This table covers 10 crystals that contain sodium. Their volume per atom and density were calculated with PET-OMat-S using UPET 0.3.1. Being fixed by the formula, the mean atomic mass is listed for reference and was not calculated.

| crystal | volume per atom (Å³) | mean atomic mass (u) | density (g/cm³) |
|---|---|---|---|
| Na4H3F (P4/mmm) | 13.73 | 14.25 | 1.72 |
| NaCaF3 (cubic perovskite) | 17.44 | 24.01 | 2.29 |
| Na2SO4 (Fddd) | 13.13 | 20.29 | 2.57 |
| KNaMnF4 (I4mm) | 16.21 | 27.57 | 2.82 |
| NaVAgF6 (F-43m) | 17.38 | 32.87 | 3.14 |
| Na2CuO2 (Immm) | 13.52 | 28.30 | 3.48 |
| Na2V3TeS6 (P-62m) | 19.18 | 43.23 | 3.74 |
| NaSn2As2 (R-3m) | 26.88 | 82.05 | 5.07 |
| NaLaZr2O6 (Fm-3m) | 14.21 | 44.03 | 5.15 |
| NaSrHg2 (Heusler) | 29.96 | 127.95 | 7.09 |

In this set the volume per atom is largest for NaSrHg2 (29.96 Å³) and smallest for Na2SO4 (13.13 Å³). A higher mean atomic mass goes, on the whole, with a larger volume per atom. NaLaZr2O6 runs against this tendency: its mean atomic mass of 44.03 u is higher than that of NaCaF3 (24.01 u), yet its volume per atom, 14.21 Å³, is smaller than the 17.44 Å³ of NaCaF3. The 3 crystals that contain oxygen have a mean volume per atom of 13.62 Å³. The others average 20.11 Å³.